This table contains 13 crystals of two elements with their minimum optical phonon frequency, volume per atom, electronic permittivity and birefringence, calculated with r2SCAN+D3(BJ) in the unnamed plane-wave code.

| crystal | min. optical phonon at Γ (cm⁻¹) | volume per atom (Å³) | electronic relative permittivity | birefringence, extraordinary less ordinary index |
|---|---|---|---|---|
| CO2 (P6_222) | −263.5 | 7.993 | 3.2 | 0.00 |
| CdCl2 (CdI2 type) | 137.1 | 24.831 | 3.3 | −0.15 |
| Mg3P2 (Pn-3m) | 24.7 | 21.127 | 6.9 | 0.00 |
| MgS (P6_3mc) | 46.7 | 22.342 | 3.8 | 0.01 |
| GeO2 (P6_222) | −117.5 | 16.234 | 2.6 | 0.01 |
| Mg3As2 (Pn-3m) | −30.9 | 22.968 | 7.8 | 0.00 |
| TiO2 (P6_222) | −49.1 | 19.554 | 3.4 | 0.03 |
| SrO (P6_3/mmc) | 125.4 | 20.091 | 3.2 | 0.00 |
| GeSe2 (I-42d) | 60.5 | 27.030 | 6.9 | 0.08 |
| CdCl2 (R-3m) | 134.6 | 24.832 | 3.3 | −0.15 |
| SiO2 (rutile) | 230.1 | 7.732 | 3.2 | 0.05 |
| SiO2 (I-42d) | 154.3 | 14.472 | 2.2 | 0.00 |
| MgF2 (rutile) | 79.0 | 10.734 | 2.0 | 0.01 |

A higher electronic permittivity mostly goes with a larger volume per atom. The tendency does not hold for Mg3P2 compared with CdCl2 (R-3m). Although Mg3P2 has the higher electronic permittivity (6.9, against 3.3 for CdCl2 (R-3m)), its volume per atom of 21.127 Å³ is smaller than the 24.832 Å³ of CdCl2 (R-3m). The tendency also fails for SiO2 (rutile) relative to SiO2 (I-42d). With electronic permittivity values of 3.2 and 2.2, SiO2 (rutile) has the higher electronic permittivity, whereas its volume per atom of 7.732 Å³ is smaller than the value of 14.472 Å³ for SiO2 (I-42d). For the 6 entries that contain oxygen, the mean electronic permittivity is 3.0. It is 4.9 for all other entries. Where the phonon table shows a negative frequency, the frequency is imaginary, and the structure is not stable in this form.